# Calculated elastic constant C33, minimum optical phonon frequency and maximum zone-centre phonon frequency without LO shift of crystals of three elements

Listed below are the elastic constant C33, minimum optical phonon frequency and maximum zone-centre phonon frequency without LO shift of 11 crystals of three elements, as calculated using PET-MAD-S 1.6 and the UPET 0.3.1 code.

\begin{tabular}{lrrrr}
\hline
crystal & structure & C33 (GPa) & min. optical phonon at Γ (cm⁻¹) & max. phonon at Γ, no LO shift (cm⁻¹) \\
\hline
ZnAl4Cu & I422 & 182.88 & 138.6 & 330.4 \\
ZnGeN2 & R-3m & 432.85 & 98.8 & 673.5 \\
Al6Cu2Ru & P-3m1 & 179.93 & 90.9 & 315.1 \\
Ga2BP3 & P3m1 & 238.79 & 81.6 & 720.1 \\
NbPtMo2 & P4/mmm & 273.84 & 80.2 & 235.9 \\
Ca4GaSb & R-3m & 50.91 & 73.5 & 182.0 \\
Ge4SnC & P3m1 & 154.53 & 45.0 & 623.4 \\
Hg3SeS2 & I-4m2 & 59.22 & 21.9 & 239.3 \\
Hg6Te5S & P-4m2 & 49.68 & 17.9 & 202.7 \\
CsAgF2 & P4/mmm & 74.01 & -181.6 & 290.1 \\
W3MoO12 & P4/mmm & 564.87 & -335.1 & 964.2 \\
\hline
\end{tabular}

Of all entries, W3MoO12 shows the highest elastic constant C33, 564.87 GPa, and Hg6Te5S the lowest, 49.68 GPa. The maximum zone-centre phonon frequency without LO shift tends to be higher where the elastic constant C33 is higher, although the trend is not strict. An exception is NbPtMo2: its elastic constant C33 (273.84 GPa) is higher than that of Ge4SnC (154.53 GPa), yet its maximum zone-centre phonon frequency without LO shift (235.9 cm⁻¹) is lower than that of Ge4SnC (623.4 cm⁻¹).

In the phonon frequencies listed in the table, negative values denote imaginary frequencies. An imaginary frequency indicates that the structure is not stable in this form.